**Volume per atom and density of crystals of space group I4_1md**

The table lists volume per atom and density for 6 crystals of space group I4_1md, calculated with vdW-DF-cx in SIESTA. Unlike the other columns, the mean atomic mass comes from the formula alone.

```
crystal  volume per atom (Å³)  density (g/cm³)  mean atomic mass (u)
HfTiO4                   11.5            6.996                  48.4
TaP                      15.7           11.236                 106.0
LaAlGe                   23.2            5.687                  79.5
Ba2S3                    28.1            4.384                  74.2
LaGaGe                   23.1            6.744                  93.8
LaIrGe                   22.5            9.932                 134.6
```

Crystals with a larger volume per atom mostly have a lower density. Against this tendency, TaP has a larger volume per atom than HfTiO4 (15.7 Å³ against 11.5 Å³) and still a higher density (11.236 g/cm³ against 6.996 g/cm³). The heavier atoms of TaP, 106.0 u on average against 48.4 u for HfTiO4, explain why it is denser than HfTiO4 although its volume per atom is larger.